**Computed effective electron mass and formation energy of some crystals of four elements**

The table collects calculated effective electron mass and formation energy for 7 crystals of four elements. The method was PBEsol, and the program VASP.

```
crystal      structure  electron mass (mₑ)  formation energy (eV/atom)
Ca3AsPO8           R3m               0.505                      -2.645
AlGa4P4N            Cm               0.122                      -0.378
YSc2In3N6         Imm2               0.255                      -0.891
NaFeAs2O6           R3               1.457                      -1.321
Al3Ga3In2N8         Pm               0.181                      -0.749
K2GeSnO4            C2               1.198                      -1.647
Sr2Ca2SiGe      Pmn2_1               0.190                      -0.557
```

The effective electron mass ranges from 0.122 mₑ for AlGa4P4N to 1.457 mₑ for NaFeAs2O6. On the whole, the formation energy is lower where the effective electron mass is larger, though the tendency is not without exceptions. Compare NaFeAs2O6 with Ca3AsPO8. The effective electron mass of NaFeAs2O6 is 1.457 mₑ, that of Ca3AsPO8 0.505 mₑ, and yet the formation energy of NaFeAs2O6 (-1.321 eV/atom) is higher than that of Ca3AsPO8 (-2.645 eV/atom).